Using CP2K 2026.2 and PBE, the density of states near the Fermi level and formation energy were calculated for 9 crystals that contain hafnium, as listed in the table below. The column for the mean atomic mass is taken from the formula rather than from the calculations.

| crystal | mean atomic mass (u) | DOS within 0.2 eV of the Fermi level (states/eV per atom) | formation energy (eV/atom) |
|---|---|---|---|
| Hf3Sn (Fm-3m) | 164 | 1.62 | 0.0262 |
| HfSi3Ge2C2 (Pm) | 54 | 0.27 | −0.0077 |
| Hf2Ga (I4/mcm) | 142 | 0.94 | −0.4106 |
| HfNb2WSi4 (Pm) | 83 | 0.56 | −0.4452 |
| HfSiGe (Fdd2) | 93 | 0.33 | −0.4791 |
| HfTiWN3 (P3m1) | 75 | 0.46 | −1.1579 |
| Hf2TiNbN4 (I-4m2) | 69 | 0.43 | −1.6070 |
| ZrHf2TiN4 (I-4m2) | 69 | 0.35 | −1.7800 |
| Zr3Hf2N5 (R-3m) | 70 | 0.33 | −1.8027 |

Crystals with a higher density of states near the Fermi level mostly have a higher mean atomic mass as well. It does not hold for Hf2TiNbN4 and HfSiGe. Here the crystal with the higher density of states near the Fermi level, Hf2TiNbN4 (0.43 states/eV per atom against 0.33 states/eV per atom), is also the one whose mean atomic mass is lower (69 u against 93 u). Of all the crystals listed, Hf3Sn comes out with the highest density of states near the Fermi level (1.62 states/eV per atom), while HfSi3Ge2C2 has the lowest (0.27 states/eV per atom).